Each of the 6 crystals that contain lithium in this table has its longitudinal speed of sound, density and Grüneisen parameter from a PBEsol calculation run in VASP 6.6.1.

<table>
<tr><th>crystal</th><th>longitudinal speed of sound (km/s)</th><th>density (g/cm³)</th><th>Grüneisen parameter at 300 K</th></tr>
<tr><td>KLiSe (P4/nmm)</td><td>4.06</td><td>2.91</td><td>1.364</td></tr>
<tr><td>Li8TeS3 (Pm-3m)</td><td>5.69</td><td>2.30</td><td>1.292</td></tr>
<tr><td>LiZnAs (half-Heusler)</td><td>4.98</td><td>4.80</td><td>1.350</td></tr>
<tr><td>LiCu3 (Cu3Au type)</td><td>4.83</td><td>7.17</td><td>1.756</td></tr>
<tr><td>Li2AlAg (F-43m)</td><td>4.86</td><td>4.09</td><td>1.477</td></tr>
<tr><td>LiCoO2 (R-3m)</td><td>7.42</td><td>5.15</td><td>1.388</td></tr>
</table>

A higher density generally goes with a larger Grüneisen parameter here, although individual crystals may not follow it. LiZnAs and KLiSe do not fit the pattern. The density of LiZnAs, 4.80 g/cm³, is higher than that of KLiSe, 2.91 g/cm³, but its Grüneisen parameter is smaller: 1.350 versus 1.364. The highest density in the table belongs to LiCu3, at 7.17 g/cm³, and the lowest density to Li8TeS3, at 2.30 g/cm³.